In this experiment 13 crystals that contain scandium were calculated with PET-OMAD-S in UPET 0.3.1, and their elastic constant C11, volume per atom and elastic constant C44 are set out below.

| crystal | structure | C11 (GPa) | volume per atom (Å³) | C44 (GPa) |
|---|---|---|---|---|
| Mg4Sc | I4/m | 62.0 | 22.62 | 32.17 |
| CaSc2Si2 | P4mm | 85.4 | 28.90 | 2.05 |
| ScCu2 | I4/mmm | 134.4 | 14.52 | 60.06 |
| Lu2ScZn9 | P-3m1 | 142.0 | 17.14 | 31.42 |
| ScPdSb | half-Heusler | 145.9 | 20.76 | 52.99 |
| LaScP | I4/mmm | 168.6 | 22.53 | 24.11 |
| Sc4ZnGa2Ru | R-3m | 169.0 | 17.46 | 34.21 |
| Sc3GaSi | Pm-3m | 175.0 | 23.70 | 21.65 |
| ScNiSb | half-Heusler | 197.1 | 18.32 | 60.48 |
| Sc3SnC | Pm-3m | 231.7 | 17.97 | 75.04 |
| Sc4InN5 | I4/mmm | 399.6 | 11.44 | 134.42 |
| Sc2GaN3 | I4/mmm | 408.7 | 10.66 | 163.92 |
| SrScB4C4 | P4/m | 470.7 | 10.11 | 57.07 |

Sorting the table by volume per atom shows the elastic constant C44 decreasing for the most part. ScPdSb and Lu2ScZn9 do not fit the pattern. With 20.76 Å³, ScPdSb has a larger volume per atom than Lu2ScZn9 with 17.14 Å³, yet the elastic constant C44 of ScPdSb (52.99 GPa) is higher than that of Lu2ScZn9 (31.42 GPa). Another exception is found for Sc3SnC and SrScB4C4. The volume per atom of Sc3SnC (17.97 Å³) is larger than that of SrScB4C4 (10.11 Å³), whereas the elastic constant C44 of Sc3SnC, at 75.04 GPa, is higher than the 57.07 GPa obtained for SrScB4C4.